### Computed band gap and formation energy for a set of crystals that contain oxygen

Listed in the table are the band gap and formation energy of 8 crystals that contain oxygen, computed with LDA using the VASP code. Unlike the other columns, the mean atomic mass needs no calculation of this kind, since it is fixed by the formula. A word of caution: calculations like these say nothing about whether every crystal here can be made, and some of them are known only on paper.

```
crystal     structure  band gap (eV)  formation energy (eV/atom)  mean atomic mass (u)
Mg3Cu5O8           Pm           0.00                       -1.51                 32.41
MgZn2CdO4      I4/mmm           0.39                       -1.84                 41.43
WMoO6          P6/mmm           0.22                       -2.35                 46.97
La2AlBiO6      P4/mmm           0.00                       -2.74                 60.98
HfTi2Pb3O9       Cmmm           1.95                       -2.74                 69.32
Sr2TiBiO6       Fm-3m           0.00                       -2.75                 52.81
LiNb2O5          Cmcm           0.00                       -2.92                 34.09
La2ScAlO6        C2/m           3.96                       -3.85                 44.58
```

In this table the band gap and the mean atomic mass show no clear relation to each other.